## Table of Grüneisen parameter and Young's modulus for crystals that contain ruthenium

All values in the table were calculated with PBEsol using VASP 6.6.1. They cover the Grüneisen parameter and Young's modulus of 10 crystals that contain ruthenium.

| crystal | Grüneisen parameter at 300 K | Young's modulus (GPa) |
|---|---|---|
| PdRu3 (Cu3Au type) | 2.599 | 448 |
| PdRu (P4/mmm) | 2.734 | 331 |
| Ru3OsSi4 (Im-3m) | 2.216 | 325 |
| NbAlRu2 (Heusler) | 1.748 | 324 |
| Al3RhRu2 (P-3m1) | 1.808 | 309 |
| RuSi (P2_13) | 1.418 | 285 |
| Ti4BeRu3 (Im-3m) | 1.605 | 273 |
| Ga3NiRu2 (P-3m1) | 2.154 | 235 |
| ZrRu (CsCl type) | 1.645 | 224 |
| TaNbRu2Sb2 (P-4m2) | 1.622 | 196 |

A higher Young's modulus mostly goes with a larger Grüneisen parameter. The trend does not hold for RuSi compared with ZrRu. With a Young's modulus of 285 GPa against 224 GPa, RuSi still has the smaller Grüneisen parameter, 1.418 against 1.645. PdRu has the largest Grüneisen parameter in the table (2.734), and RuSi has the smallest Grüneisen parameter (1.418).